## Ionisation energy and minimum direct gap in a set of sheets that contain sulfur

This section reports calculated ionisation energy and minimum direct gap for 9 sheets that contain sulfur. All values come from PBE+D3 calculations carried out in CP2K 2026.2. Prior to these calculations, all structures had been relaxed using PBE+D3(BJ).

```
crystal	form	ionisation energy (eV)	minimum direct gap (eV)
SiS2	3 layers	6.47	3.2
Ga2SeS	single layer	6.02	2.3
GaS	turned 180°, S over a hollow	5.98	2.1
As2S3	2 layers	5.46	1.9
SnS2	single layer	6.93	1.8
GaInS2	4 layers	5.80	1.2
In2S3	2 layers	6.78	1.0
SnSeS	3 layers	6.13	0.9
CaBiS2F	single layer	4.93	0.7
```

The highest ionisation energy in the table belongs to SnS2 (6.93 eV). The lowest ionisation energy belongs to CaBiS2F (4.93 eV). No clear relationship between the minimum direct gap and the ionisation energy emerges from this table.